Computed values of outward shift of the neighbours, defect formation energy and maximum shift of a host atom for tantalum vacancies

Listed below are the outward shift of the neighbours, defect formation energy and maximum shift of a host atom of 15 tantalum vacancies. None of the values is taken from experiment: each was calculated with SevenNet-l3i5, with SevenNet used for the runs.

| crystal | crystal structure | defect | mean outward shift of neighbours (Å) | defect formation energy (eV) | max. shift of a host atom (Å) |
|---|---|---|---|---|---|
| Ta3AlC2 | P6_3/mmc | Ta vacancy (3-fold site), cell of 47 atoms | 0.1 | 3.13 | 0.069 |
| TiTaAlC | P-3m1 | Ta vacancy, cell of 31 atoms | 0.1 | 3.19 | 0.069 |
| TaNbN | P31m | Ta vacancy, cell of 26 atoms | 0.0 | 3.15 | 0.076 |
| Ta2WMoP4 | Amm2 | Ta vacancy (site 2 of 2), cell of 23 atoms | 0.0 | 2.57 | 0.078 |
| ZrTa5C6 | P-3m1 | Ta vacancy (site 1 of 3), cell of 47 atoms | 0.1 | 4.96 | 0.110 |
| TaW | CsCl type | Ta vacancy, cell of 31 atoms | -0.1 | 3.53 | 0.116 |
| TaWMo2N4 | P3m1 | Ta vacancy, cell of 31 atoms | 0.1 | 0.83 | 0.134 |
| TaWSe4 | – | Ta vacancy, sheet, cell of 35 atoms | 0.0 | 3.31 | 0.148 |
| TaS2 | – | Ta vacancy, sheet, cell of 35 atoms | 0.2 | 4.52 | 0.176 |
| TiTaAl3Ag | Amm2 | Ta vacancy, cell of 35 atoms | 0.0 | 0.33 | 0.230 |
| TaNbCN | Pmm2 | Ta vacancy (next to 4 C and 2 N), cell of 31 atoms | 0.2 | 3.19 | 0.274 |
| LuTaO4 | P2/c | Ta vacancy, cell of 23 atoms | 0.3 | 17.37 | 0.522 |
| Ta2Cd2O7 | Fd-3m | Ta vacancy, cell of 43 atoms | 0.4 | 16.86 | 0.718 |
| TaNbO5 | P2_1/m | Ta vacancy, cell of 27 atoms | 0.2 | 17.33 | 0.793 |
| LuYTa2O8 | P2 | Ta vacancy (site 2 of 2), cell of 23 atoms | 0.4 | 15.07 | 1.001 |

As a rule, though not without exceptions, the defect formation energy is higher for those crystals whose outward shift of the neighbours is larger. The trend does not hold for the Ta vacancy in TaWMo2N4 and the Ta vacancy in TaW: although the Ta vacancy in TaWMo2N4 has the larger outward shift of the neighbours of the two (0.1 Å against -0.1 Å), its defect formation energy of 0.83 eV is lower than the 3.53 eV of the Ta vacancy in TaW. The defect formation energy ranges from 0.33 eV for the Ta vacancy in TiTaAl3Ag to 17.37 eV for the Ta vacancy in LuTaO4. A mean defect formation energy of 16.66 eV is obtained for the 4 crystals that contain oxygen, and one of 2.97 eV for the rest.

All defects are taken as neutral. Their energies refer to atoms exchanged with the pure elements.